Table of mean nearest-neighbour distance, surface energy and work function for films that contain gold

Using SIESTA with PBE, I obtained mean nearest-neighbour distance, surface energy and work function for 17 films that contain gold. These are listed in the table.

```
crystal         crystal structure    film  mean nearest-neighbour distance (Å)  surface energy (J/m²)  work function (eV)
CuAu2(0001)                 P-3m1  20.1 Å                                2.695                   0.76                 4.9
AuPt3(001)                   C2/c   4.6 Å                                2.735                   1.57                 5.6
AuPt(101)                  P4/mmm   9.1 Å                                2.755                   1.56                 5.0
Mg3Au(0001)              P6_3/mmc  12.8 Å                                2.781                   1.03                 2.7
LiAuSn(10-10)            P6_3/mmc  16.4 Å                                2.827                   0.97                 4.4
NiAuSn2(10-10)              P-3m1  10.8 Å                                2.641                   0.89                 4.2
NiAu3(111)             Cu3Au type   9.2 Å                                2.777                   1.17                 5.1
ZnAu(10-10)             NiAs type  10.5 Å                                2.620                   0.77                 3.8
AuSn(10-10)             NiAs type   7.6 Å                                2.840                   0.65                 4.1
Sr2AuC(001)                  Cmcm   7.5 Å                                2.749                   0.64                 2.2
Li2Au3Sn(010)                C2/m   4.2 Å                                2.694                   0.80                 3.6
CrAu4(110)                   I4/m   9.2 Å                                2.821                   1.34                 4.7
CdAu3(111)             Cu3Au type   9.7 Å                                2.963                   0.90                 4.7
InAuSn(001)                  C2/m  11.6 Å                                2.882                   0.42                 3.9
Ca3Au(100)                   Pnma   7.8 Å                                3.154                   0.71                 1.3
Au2Pd(001)                 I4/mmm   5.9 Å                                2.791                   1.27                 4.9
La2ZnAu(110)               P4/mmm   8.0 Å                                3.173                   0.99                 2.3
```

Of all the crystals, La2ZnAu(110) has the largest mean nearest-neighbour distance, at 3.173 Å, and ZnAu(10-10) has the smallest, at 2.620 Å. Comparing the work function with the mean nearest-neighbour distance, I find no consistent pattern.